Calculated values of maximum atomic spin moments follow for 20 crystals of space group R-3m. Method: PBE. Program: FLEUR. The structures had been relaxed beforehand with PBEsol. Unlike the other columns, mean atomic mass follows from the formula alone.

| crystal | mean atomic mass (u) | max. spin moment of an atom (μB) |
|---|---|---|
| MnTe | 91.27 | 3.94 |
| FeO | 35.92 | 3.36 |
| MnFe2Ni12Pd | 61.09 | 3.00 |
| FeAu | 126.41 | 2.85 |
| Li4TaCo3O8 | 32.09 | 2.70 |
| LiErSe2 | 83.04 | 2.65 |
| CoO | 37.47 | 2.36 |
| Co3Pd2 | 77.93 | 1.93 |
| CoPd | 82.68 | 1.92 |
| CoAg | 83.40 | 1.77 |
| CoNi2Ru | 69.35 | 1.73 |
| Ta4CrC5 | 83.59 | 1.72 |
| Li3Ni3TeO8 | 30.17 | 1.32 |
| MnW | 119.39 | 1.24 |
| Ti2Fe4PbC | 67.29 | 0.97 |
| LaCeH6 | 35.63 | 0.94 |
| NaNiO2 | 28.42 | 0.78 |
| LaCeH4 | 47.18 | 0.77 |
| Al3Co2 | 39.76 | 0.62 |
| Co3Sn2 | 82.84 | 0.48 |

- The mean atomic mass and the maximum atomic spin moment show no obvious connection here.
- For CoPd and Co3Sn2 the mean atomic mass is nearly equal, 82.68 u against 82.84 u, whilst the maximum atomic spin moment is 1.92 μB against 0.48 μB.
- Mean maximum atomic spin moment: 2.73 μB for the 3 crystals that contain manganese, 1.70 μB for the rest.